Crystals that contain germanium: longitudinal speed of sound, density and Poisson's ratio

We calculated longitudinal speed of sound, density and Poisson's ratio for 13 crystals that contain germanium with PBE, using the unnamed plane-wave code. The table gives the results.

```
crystal                    longitudinal speed of sound (km/s)  density (g/cm³)  Poisson's ratio
ZrGeO4 (P2/c)                                           6.719            4.971           0.3731
Pt4SiGe (Cmmm)                                          4.288           14.836           0.3561
ZrHfSiGe (Pmma)                                         4.449            8.249           0.3503
In4Si3GeO14 (R-3m)                                      7.223            6.249           0.3210
GeSn5N8 (Pm)                                            4.785            5.686           0.3138
MgGe2O5 (Cmcm)                                          7.372            4.691           0.3042
TiGeO3 (cubic perovskite)                               7.796            4.789           0.3014
ZrHfSiGeO8 (Pmmm)                                       7.371            6.194           0.2874
Ge2SnO6 (C2)                                            3.502            4.237           0.2590
GeC2O6 (C2)                                             7.605            3.833           0.2433
Zn2Ge2AsP3 (C2)                                         5.497            4.347           0.2325
SiGe (P-6m2)                                            6.215            3.802           0.2032
SiGeO4 (I-4)                                            4.617            2.866           0.1662
```

Where the Poisson's ratio is higher, the density is mostly higher as well. One exception is ZrGeO4 compared with In4Si3GeO14: its Poisson's ratio is higher (0.3731 against 0.3210), but its density is lower (4.971 g/cm³ against 6.249 g/cm³). The tendency also fails for MgGe2O5 and ZrHfSiGeO8. With Poisson's ratio values of 0.3042 and 0.2874, MgGe2O5 has the higher Poisson's ratio, yet its density, 4.691 g/cm³, is lower than that of ZrHfSiGeO8, 6.194 g/cm³. Pt4SiGe and ZrHfSiGe have nearly the same Poisson's ratio (0.3561 and 0.3503) but clearly different density (14.836 g/cm³ and 8.249 g/cm³). Of the crystals listed, ZrGeO4 has the highest Poisson's ratio (0.3731) and SiGeO4 the lowest Poisson's ratio (0.1662). PBE usually gives volumes slightly larger than measured, and so densities slightly too low.